**Band gaps of crystals of space group Pmm2 that contain nitrogen**

The band gaps shown here were calculated for 10 crystals of space group Pmm2 that contain nitrogen with VASP at the r2SCAN+rVV10 level. The calculations start from structures that had already been relaxed with rev-vdW-DF2. Mean atomic mass follows from the formula alone and is not a result of the calculations.

```
crystal,mean atomic mass (u),band gap (eV)
AlB3Sb2N2,41.4,0.0
GaBSb2N4,47.5,0.0
AlB3As2N2,29.7,0.5
AlB3P2N2,18.7,0.7
Al3B5N8,15.4,3.3
InB3As2N2,40.6,0.0
B5Sb3N8,33.2,0.0
Al2GaBN4,23.8,2.1
GaB3As2N2,35.0,0.5
AlBN2,16.5,3.1
```

For most crystals, the higher the mean atomic mass, the smaller the band gap. The trend does not always hold. Al2GaBN4 has a higher mean atomic mass than AlB3P2N2 (23.8 u against 18.7 u), yet its band gap is larger: 2.1 eV compared with 0.7 eV.